## Computed density and minimum direct gap in crystals that contain sodium

This table summarizes calculated values of density and minimum direct gap for 10 crystals that contain sodium. Each value comes from rSCAN, as implemented in VASP.

```
crystal        structure  density (g/cm³)  minimum direct gap (eV)
Rb2NaInF6          Fm-3m             4.38                      6.4
Na2MgC2O6            R-3             2.81                      5.3
NaLaHf2O6          Fm-3m             7.57                      3.3
NaLaZr2O6          Fm-3m             5.25                      3.1
Na2S        antifluorite             1.89                      3.1
NaNbO3              P4mm             4.27                      2.9
Na2Se       antifluorite             2.66                      2.6
Na2Cd3Te4          P-43m             4.77                      1.3
NaLi2LaBi2         P-3m1             6.28                      1.1
NaZnAs            P4/nmm             4.50                      0.9
```

For these crystals, the density and the minimum direct gap appear to vary independently of one another. The largest minimum direct gap in the table belongs to Rb2NaInF6 (6.4 eV), and the smallest to NaZnAs (0.9 eV).